**Mean nearest-neighbour distance and density across crystals of space group Pmm2**

For 13 crystals of space group Pmm2 the mean nearest-neighbour distance and density were computed with PBE+D3(BJ), using VASP, and the results are listed below. The mean atomic mass column comes from the chemical formula alone, not from the calculations.

<table>
<tr><th>crystal</th><th>mean atomic mass (u)</th><th>mean nearest-neighbour distance (Å)</th><th>density (g/cm³)</th></tr>
<tr><td>Cu3AsP</td><td>59.31</td><td>2.30</td><td>6.252</td></tr>
<tr><td>TaWSn2S8</td><td>71.56</td><td>2.47</td><td>5.717</td></tr>
<tr><td>HfTiBr2N2</td><td>69.03</td><td>2.25</td><td>5.862</td></tr>
<tr><td>SiGeBi2Cl2</td><td>98.26</td><td>2.51</td><td>5.394</td></tr>
<tr><td>Zr3HfSe8</td><td>90.33</td><td>2.60</td><td>5.815</td></tr>
<tr><td>NbW3Se8</td><td>106.35</td><td>2.54</td><td>8.785</td></tr>
<tr><td>ReMo3Se8</td><td>92.15</td><td>2.52</td><td>7.807</td></tr>
<tr><td>GaB7P4N4</td><td>20.33</td><td>1.60</td><td>2.715</td></tr>
<tr><td>LaSbI2N2</td><td>90.41</td><td>2.52</td><td>5.636</td></tr>
<tr><td>Ti2IBrN2</td><td>55.09</td><td>2.24</td><td>4.754</td></tr>
<tr><td>GaIn5Bi5Sb</td><td>150.87</td><td>3.09</td><td>8.793</td></tr>
<tr><td>B4As2PN</td><td>29.76</td><td>1.73</td><td>3.349</td></tr>
<tr><td>KInSeO</td><td>62.22</td><td>2.37</td><td>3.997</td></tr>
</table>

The density is highest for GaIn5Bi5Sb, with 8.793 g/cm³, and lowest for GaB7P4N4, with 2.715 g/cm³. Crystals with a higher mean atomic mass tend to have a higher density as well, though this is a tendency rather than a strict rule. The trend does not hold everywhere. SiGeBi2Cl2 has a higher mean atomic mass than Cu3AsP (98.26 u vs. 59.31 u), and still its density (5.394 g/cm³) is lower than that of Cu3AsP (6.252 g/cm³). SiGeBi2Cl2 ends up less dense even though its atoms weigh more on average. They are simply spread out more, with a volume per atom of 30.2 Å³ against 15.8 Å³ for Cu3AsP. Because density is mean atomic mass over volume per atom, this is enough to put SiGeBi2Cl2 below Cu3AsP. A similar case is LaSbI2N2 against HfTiBr2N2. The mean atomic mass of LaSbI2N2 is higher (90.41 u versus 69.03 u), but its density of 5.636 g/cm³ is lower than the 5.862 g/cm³ of HfTiBr2N2. The atoms of LaSbI2N2 are heavier than those of HfTiBr2N2, yet LaSbI2N2 is the less dense of the two. The reason is that they take up more room: the volume per atom is 26.6 Å³ for LaSbI2N2 against 19.6 Å³ for HfTiBr2N2. Since density is mean atomic mass over volume per atom, the extra volume outweighs the extra mass. The mean density is 4.105 g/cm³ for the 3 crystals that contain phosphorus and 6.256 g/cm³ for all the others.